Mean nearest-neighbour distance and density of states near the Fermi level of crystals of space group P-3m1

We calculate the mean nearest-neighbour distance and density of states near the Fermi level of 9 crystals of space group P-3m1 with PBE in CP2K 2026.2, and the following table reports the results. The mean atomic mass does not come from the calculations. It follows directly from the formula.

```
crystal	mean atomic mass (u)	mean nearest-neighbour distance (Å)	DOS within 0.2 eV of the Fermi level (states/eV per atom)
GeSn	95.7	2.6680	0.23
HfRu2N3	70.4	2.1680	0.67
NiAuSb2	124.8	2.7055	0.46
NiPt2Si6	68.6	2.4189	0.30
CoPt2Si6	68.6	2.3829	0.18
TaAl	104.0	2.8264	0.60
Pt2Si3	94.9	2.4968	0.44
Hf2CN	95.7	2.2810	0.28
Mo4BP2C	58.6	2.2696	0.68
```

Mo4BP2C shows the highest density of states near the Fermi level in the table (0.68 states/eV per atom), while CoPt2Si6 shows the lowest (0.18 states/eV per atom). Across the table, the density of states near the Fermi level and the mean nearest-neighbour distance vary without a recognizable pattern. For the 3 crystals that contain silicon, the density of states near the Fermi level averages 0.31 states/eV per atom. The remaining crystals average 0.49 states/eV per atom.